### Calculated elastic constant C12, Debye temperature and volume per atom for crystals of two elements

The table below lists elastic constant C12, Debye temperature and volume per atom for 6 crystals of two elements, calculated with r2SCAN in GPAW.

| crystal | structure | C12 (GPa) | elastic Debye temperature (K) | volume per atom (Å³) |
|---|---|---|---|---|
| MgAu | CsCl type | 81.54 | 231.0 | 17.614 |
| ZnSe | wurtzite | 49.29 | 280.4 | 22.575 |
| HfB | rock salt | 63.42 | 397.0 | 14.138 |
| WP | I4_1md | 183.29 | 442.4 | 14.522 |
| ZnO | rock salt | 160.59 | 500.9 | 9.720 |
| WB2 | P6/mmm | 143.51 | 560.4 | 8.759 |

In general, the Debye temperature is lower where the volume per atom is larger. Compared with MgAu, ZnSe has a larger volume per atom, 22.575 Å³ against 17.614 Å³. Its Debye temperature, however, is higher: 280.4 K against 231.0 K. Of all entries, ZnSe has the largest volume per atom (22.575 Å³) and WB2 the smallest (8.759 Å³).